# The mean nearest-neighbour distance and density of crystals that contain gold

The mean nearest-neighbour distance and density of 9 crystals that contain gold are shown below. They were computed with MACE at the MACE-MPA-0+D3(BJ) level. The mean atomic mass depends only on the formula. The calculations do not affect it.

```
crystal             mean nearest-neighbour distance (Å)  density (g/cm³)  mean atomic mass (u)
CsAuCl3 (I4/mmm)                                  2.631             4.78                  87.2
AlCd2AuTe4 (I-42m)                                2.697             6.16                 119.9
AgAuBr2O8 (R3m)                                   1.779             3.07                  49.4
AuBr (I4_1/amd)                                   2.437             8.03                 138.4
ScAuF4 (Cmmm)                                     2.092             5.07                  53.0
ZrCdAu6S6 (R3)                                    2.404             8.06                 112.7
InAuF4 (Cmmm)                                     2.156             6.07                  64.6
Li3AuH4O4 (Cm)                                    1.330             4.40                  23.8
RbLaAu4O8 (I-4)                                   2.112             9.22                  81.4
```

The density and the mean atomic mass tend to rise together. A higher density usually goes with a higher mean atomic mass. RbLaAu4O8 goes against this tendency when set beside AlCd2AuTe4. Its density is higher (9.22 g/cm³ against 6.16 g/cm³). Its mean atomic mass is lower (81.4 u against 119.9 u). Density equals mean atomic mass divided by volume per atom. The mean atomic mass of AlCd2AuTe4 is larger than that of RbLaAu4O8. Its volume per atom is also larger, 32.312 Å³ against 14.672 Å³. The volume wins, and AlCd2AuTe4 is the less dense crystal. With a density of 6.16 g/cm³, AlCd2AuTe4 is close to InAuF4 at 6.07 g/cm³. Yet the mean atomic mass of AlCd2AuTe4 is 119.9 u, against 64.6 u for InAuF4.